Computed Young's modulus, Poisson's ratio and mean nearest-neighbour distance of crystals that contain zirconium

This table gives computed Young's modulus, Poisson's ratio and mean nearest-neighbour distance for 13 crystals that contain zirconium. The calculations used SevenNet-0 as implemented in SevenNet.

| crystal | structure | Young's modulus (GPa) | Poisson's ratio | mean nearest-neighbour distance (Å) |
|---|---|---|---|---|
| Zr2Sn2Te3SeS4 | Cm | 24 | 0.33 | 2.6834 |
| BaZrNi2Sb2 | R3m | 58 | 0.33 | 2.6896 |
| LuZrHf2 | Pmm2 | 30 | 0.44 | 3.1730 |
| ZrHfGe2O8 | Cm | 109 | 0.37 | 1.8565 |
| Zr3GeO8 | Pmmm | 210 | 0.32 | 2.0458 |
| ZrSi2GeO8 | C2/m | 320 | 0.27 | 1.8355 |
| ZrHfSi4 | P2/c | 133 | 0.33 | 2.5960 |
| ZrCoO3 | R3c | 135 | 0.35 | 2.0700 |
| BaCaZr2O6 | Fm-3m | 219 | 0.27 | 2.2796 |
| ZrTaMo | Cmmm | 50 | 0.44 | 2.7716 |
| ThZr2O6 | C2/m | 135 | 0.32 | 2.0863 |
| BaSrZrTiO6 | Pmm2 | 178 | 0.26 | 2.1252 |
| Zr3GeO8 | R-3m | 213 | 0.33 | 2.1332 |

- The mean nearest-neighbour distance spans from 1.8355 Å for ZrSi2GeO8 to 3.1730 Å for LuZrHf2.
- In most cases, the crystals with a larger mean nearest-neighbour distance have a lower Young's modulus.
- Compare BaCaZr2O6 with ZrHfGe2O8. The mean nearest-neighbour distance is larger for BaCaZr2O6 (2.2796 Å against 1.8565 Å). The Young's modulus is higher for BaCaZr2O6 (219 GPa against 109 GPa).
- ZrHfGe2O8 and ZrSi2GeO8 nearly match in mean nearest-neighbour distance (1.8565 Å against 1.8355 Å). In Young's modulus they differ clearly (109 GPa against 320 GPa).